# A table of lattice parameter a and formation energy for crystals of space group P321 that contain fluorine

The table lists the lattice parameter a and formation energy of 7 crystals of space group P321 that contain fluorine, calculated at the PBE+U level with VASP. The mean atomic mass is listed for reference. It was not computed. It is fixed by the formula.

| crystal | a (Å) | formation energy (eV/atom) | mean atomic mass (u) |
|---|---|---|---|
| LiMnInF6 | 9.17 | -2.96 | 32.3 |
| CrNiCuF6 | 8.98 | -2.33 | 32.0 |
| MnFe2Cu6F18 | 9.05 | -2.12 | 33.0 |
| FeCoCuF6 | 9.06 | -2.24 | 32.5 |
| LiMnGaF6 | 8.79 | -3.04 | 27.3 |
| NaMnInF6 | 9.49 | -2.94 | 34.1 |
| LiMnAlF6 | 8.61 | -3.45 | 22.5 |

Start with the extremes. NaMnInF6 has the largest lattice parameter a in the table, at 9.49 Å. LiMnAlF6 has the smallest, at 8.61 Å. A rough rule holds in this set. A larger lattice parameter a tends to come with a higher mean atomic mass. Treat it as a tendency only. Not every pair follows the trend. For LiMnInF6 the lattice parameter a is 9.17 Å and the mean atomic mass is 32.3 u. For MnFe2Cu6F18 they are 9.05 Å and 33.0 u. So LiMnInF6 has the larger lattice parameter a, but its mean atomic mass is lower. Now follow one group of the periodic table: LiMnAlF6 8.61 Å, LiMnGaF6 8.79 Å, LiMnInF6 9.17 Å. Only one element changes, moving down the group. The lattice parameter a rises at each step.